The table below lists the minimum direct gaps of 7 crystals of space group P4/mmm, calculated with r2SCANh in VASP. The structures used here had been relaxed beforehand with PBEsol. The mean atomic mass was not a result of the calculations. It follows from the formula.

| crystal | minimum direct gap (eV) | mean atomic mass (u) |
|---|---|---|
| NaLaTi2O6 | 3.48 | 35.36 |
| ScAgF4 | 4.09 | 38.14 |
| Ba2ZrTiO6 | 3.17 | 50.97 |
| ZrTiPb2O6 | 2.69 | 64.95 |
| TiSnPb2O6 | 2.92 | 67.70 |
| ZrSnPb2O6 | 3.58 | 72.03 |
| HfSnPb2O6 | 3.65 | 80.76 |

In this table, the mean atomic mass and the minimum direct gap showed no clear relation to each other.